## Calculated maximum zone-centre phonon frequency without LO shift, heat capacity at 300 K, elastic constant C12 and elastic constant C44 of crystals that contain niobium

I calculated maximum zone-centre phonon frequency without LO shift, heat capacity at 300 K, elastic constant C12 and elastic constant C44 for 11 crystals that contain niobium with PET-OMAD-S, using UPET 0.3.1. The results are collected in the table below.

```
crystal,"max. phonon at Γ, no LO shift (cm⁻¹)",isobaric heat capacity at 300 K (J/(K·mol of atoms)),C12 (GPa),C44 (GPa)
NbCu3Se4 (P-43m),308,23.7,17,17.85
NbRhIr2 (P4/mmm),196,24.0,187,209.22
NbMo (CsCl type),246,23.6,142,41.65
Ti2NbCN2 (I4mm),692,18.5,217,131.98
TiTaNb2 (Heusler),213,24.4,124,16.86
NbSi2 (P6_422),377,22.1,58,112.20
Ta3Nb (Fm-3m),183,24.6,154,23.83
NbRh3 (Cu3Au type),214,23.9,178,179.95
NbW2 (I4/mmm),227,23.8,180,89.86
NbIr3 (Cu3Au type),164,24.1,210,233.37
NbNi3 (I4/mmm),240,23.6,176,122.47
```

Sorting by heat capacity at 300 K shows a tendency: the crystals with a higher heat capacity at 300 K mostly have a lower maximum zone-centre phonon frequency without LO shift. NbCu3Se4 and NbNi3 are an exception. NbCu3Se4 has the higher heat capacity at 300 K (23.7 J/(K·mol of atoms) against 23.6 J/(K·mol of atoms)). Yet its maximum zone-centre phonon frequency without LO shift is higher, at 308 cm⁻¹ against 240 cm⁻¹. Of all the crystals, Ti2NbCN2 has the highest maximum zone-centre phonon frequency without LO shift, at 692 cm⁻¹, and NbIr3 has the lowest, at 164 cm⁻¹.